### How crystals that contain tellurium compare in Young's modulus and formation energy

Using UPET and PET-OMat-S, we calculated the Young's modulus and formation energy for 16 crystals that contain tellurium, and the table shows the results.

```
crystal,structure,Young's modulus (GPa),formation energy (eV/atom)
FeNiTeSe,P3m1,36.8,-0.05
Hg4TeSeS2,Amm2,36.1,-0.13
Cd2TeS,P4/mmm,66.4,-0.31
TiCdCu2Te4,I-42m,33.6,-0.31
BeCu2GeTeSe3,P1,76.2,-0.31
Zn2HgTe3,P3m1,46.6,-0.35
Zn3HgTe3S,Pmm2,52.0,-0.42
TaCu2AgTe2S2,P2,45.5,-0.44
Zn2Be2Te2SeS,P3m1,70.8,-0.47
Cd6Te5S,Cm,35.8,-0.47
LiCrTe2,P-3m1,81.6,-0.55
Zn7CdTe4Se2S2,Pm,58.3,-0.56
Cd10Te3Se5S2,Pm,39.8,-0.56
Ti6FeTeS,P-6,142.1,-0.58
Mg3Zn2CdTe6,Cm,38.9,-0.67
Mg4ZnTe3S2,R3m,41.8,-0.96
```

Ti6FeTeS has the highest Young's modulus in the table, at 142.1 GPa, and TiCdCu2Te4 the lowest, at 33.6 GPa. There is no clear trend linking formation energy and Young's modulus among these crystals.

Whether all of these crystals can be made remains an open question that calculations of this kind do not answer, and some exist only on paper.